# Crystals of space group P3m1: lattice parameter a and elastic constant C33

Below are 9 crystals of space group P3m1. For each one, the table shows the lattice parameter a and elastic constant C33 that come out of our vdW-DF-C09 calculations in SIESTA.

```
crystal     a (Å)  C33 (GPa)
BaCd2TeC    4.295         99
Ga2InSbAs2  4.241        110
Zn2TeSe     4.152        119
Ge3Te2Se    4.147         68
Zn2SeS      3.881        141
Ge3C        3.632        218
GaBP2       3.521        296
MgSnN2      3.455        190
InBN2       3.055        531
```

If we compare any two crystals, the one with the higher elastic constant C33 most often has the smaller lattice parameter a. Compare Ga2InSbAs2 with Ge3Te2Se. With 110 GPa against 68 GPa, Ga2InSbAs2 has the higher elastic constant C33, yet its lattice parameter a of 4.241 Å comes out larger than the 4.147 Å we find for Ge3Te2Se. Averaging the elastic constant C33 over the 3 crystals that contain tellurium gives 95 GPa. Over the remaining crystals it gives 248 GPa.